# Calculated values of density of states near the Fermi level and Fermi velocity for crystals of space group R-3m that contain nitrogen

The following table gives the density of states near the Fermi level and Fermi velocity for 12 crystals of space group R-3m that contain nitrogen. These values come from PBE calculations carried out in VASP 6.6.1. Prior to these calculations, the structures were relaxed with PBEsol. The column of mean atomic mass is determined by the formula, not by the calculations.

```
crystal  DOS within 0.2 eV of the Fermi level (states/eV per atom)  mean atomic mass (u)  mean Fermi velocity (×10⁵ m/s)
Ba2N                                                          0.65                  96.2                            2.78
V2N                                                           0.81                  38.6                            3.00
Ti2N                                                          0.80                  36.6                            3.06
Mo2N                                                          0.57                  68.6                            4.11
Ru2N                                                          1.01                  72.0                            4.58
Sr2N                                                          0.32                  63.1                            4.65
NbCrN2                                                        0.51                  43.2                            4.80
Zr2SeN                                                        0.43                  68.9                            4.83
Zr2SN                                                         0.39                  57.1                            5.67
Ti2CN                                                         0.33                  30.4                            6.06
Zr2NO                                                         0.39                  53.1                            7.13
Zr2CN                                                         0.25                  52.1                            8.17
```

Crystals with a higher density of states near the Fermi level tend to have a lower Fermi velocity. The trend does not hold for Ru2N and Ba2N. Although the density of states near the Fermi level of Ru2N is higher (1.01 states/eV per atom compared with 0.65 states/eV per atom), its Fermi velocity is higher, at 4.58 ×10⁵ m/s against 2.78 ×10⁵ m/s. Averaged over the 4 crystals that contain zirconium, the density of states near the Fermi level is 0.36 states/eV per atom, against 0.62 states/eV per atom for the other crystals.